# Computed net spin moments per atom of crystals that contain cobalt

Listed below are the net spin moments per atom of 13 crystals that contain cobalt. The values were calculated with Quantum ESPRESSO at the LDA level. Structural relaxation was performed separately, using PBEsol, before the properties were computed. The mean atomic mass is not a calculated result but follows directly from the chemical formula.

```
crystal            mean atomic mass (u)  net moment per atom (μB)
MnCoNi (I4mm)                     57.52                     0.000
CoPt (R-3m)                      127.01                     0.000
TiCoNiCu (P4mm)                   57.26                     0.000
MnCoP4 (P2/m)                     39.63                     0.050
CoPdSi2 (Pmmn)                    55.38                     0.066
Nb2Co3Pt3 (P-4m2)                118.48                     0.068
Al5Co3Cu4 (Cmm2)                  47.16                     0.186
CoCuRu2 (Pmm2)                    81.15                     0.389
Co4NiRu3 (Amm2)                   74.70                     0.680
Co2NiRu (P4/mmm)                  69.41                     0.823
CoNi (Fd-3m)                      58.81                     1.119
FeCo2Ni (P4/mmm)                  58.10                     1.587
Mn2Fe3Co3 (R-3m)                  56.78                     2.026
```

The net spin moment per atom and the mean atomic mass of the listed crystals do not appear to be correlated in any clear way.